Here are 10 crystals that contain bismuth with their density and volume per atom. The values were calculated with SG4, using VASP. Unlike the other columns, the mean atomic mass is simply worked out from the formula and is not a computed result.

```
crystal,density (g/cm³),volume per atom (Å³),mean atomic mass (u)
SrBiAsO6 (P312),6.021,14.33,52
SrBi2O6 (P-31m),6.893,16.10,67
Y3BiSe2O4 (Amm2),6.696,17.30,70
Bi2TeO6 (Cmce),8.849,13.38,71
YBiSeO2 (Cmcm),7.758,17.50,82
YBi3Se2O4 (Amm2),8.754,17.79,94
BiAs3Te3 (Cm),7.296,26.55,117
In4GeBi2Te (I-42m),6.402,34.93,135
Bi5As3Te6 (Pm),8.012,30.13,145
Bi4Te3 (C2/m),8.690,33.27,174
```

In4GeBi2Te has the largest volume per atom in the table, at 34.93 Å³. The smallest volume per atom belongs to Bi2TeO6, at 13.38 Å³. There is a tendency for a higher mean atomic mass to go with a larger volume per atom. It is a tendency, not a strict rule. The tendency does not hold for Bi2TeO6 and SrBi2O6. Although Bi2TeO6 has a higher mean atomic mass (71 u against 67 u), its volume per atom (13.38 Å³) is smaller than that of SrBi2O6 (16.10 Å³). If you separate out the 6 crystals that contain oxygen, their mean volume per atom is 16.07 Å³, compared with 31.22 Å³ for the rest.